# Calculated mean nearest-neighbour distance and elastic constant C11 of crystals that contain carbon

Each of the 10 crystals that contain carbon in the table has its mean nearest-neighbour distance and elastic constant C11 from a calculation with PET-MAD-S 1.6+D3(BJ), run in UPET 0.3.1.

```
crystal            mean nearest-neighbour distance (Å)  C11 (GPa)
Si6SnC7 (R3m)                                   1.8898        420
Si4SnC5 (R3m)                                   1.8974        419
SiSnC2 (P3m1)                                   1.9751        347
GeC (zinc blende)                               1.9719        322
HfSiC2 (P3m1)                                   1.9717        315
SiPbC2 (P3m1)                                   1.9713        268
GePbC2 (P3m1)                                   2.0465        238
Al2CS (R3m)                                     2.0262        231
SnC (zinc blende)                               2.1796        206
Ca4CBr4 (I4/mmm)                                2.7810         86
```

The elastic constant C11 and the mean nearest-neighbour distance tend to move in opposite directions: a higher elastic constant C11 usually comes with a smaller mean nearest-neighbour distance. Compare SiSnC2 with SiPbC2: a higher elastic constant C11 for SiSnC2 (347 GPa against 268 GPa) comes with a larger mean nearest-neighbour distance (1.9751 Å against 1.9713 Å). The 5 crystals that contain silicon have a mean elastic constant C11 of 354 GPa, the others one of 217 GPa. The highest elastic constant C11 belongs to Si6SnC7 (420 GPa), the lowest elastic constant C11 to Ca4CBr4 (86 GPa).